The data set covers 10 crystals that contain calcium. For each of them the table gives the effective hole mass and minimum direct gap, calculated with PBE in FLEUR. The structures used here had already been relaxed with PBEsol.

```
crystal      structure  hole mass (mₑ)  minimum direct gap (eV)
CaLiSb          P4/nmm           0.274                      0.8
Ca3SbN           Pm-3m           0.152                      0.4
CaGeS2            R-3m           0.394                      1.6
CaLaAlO4          I4mm           1.433                      3.5
CaS          rock salt           0.489                      3.1
CaSnS2            R-3m           0.299                      1.2
Ca4Sb2O         I4/mmm           0.263                      1.1
CaIF            P4/nmm           0.828                      4.2
CaPbO2           P-6m2           0.753                      1.9
CaMgGe    half-Heusler           1.052                      1.2
```

As a rule, the effective hole mass is larger where the minimum direct gap is larger, though not in every case. This does not hold for CaS and CaMgGe: CaS has the larger minimum direct gap of the two, 3.1 eV against 1.2 eV, and still the smaller effective hole mass, 0.489 mₑ against 1.052 mₑ.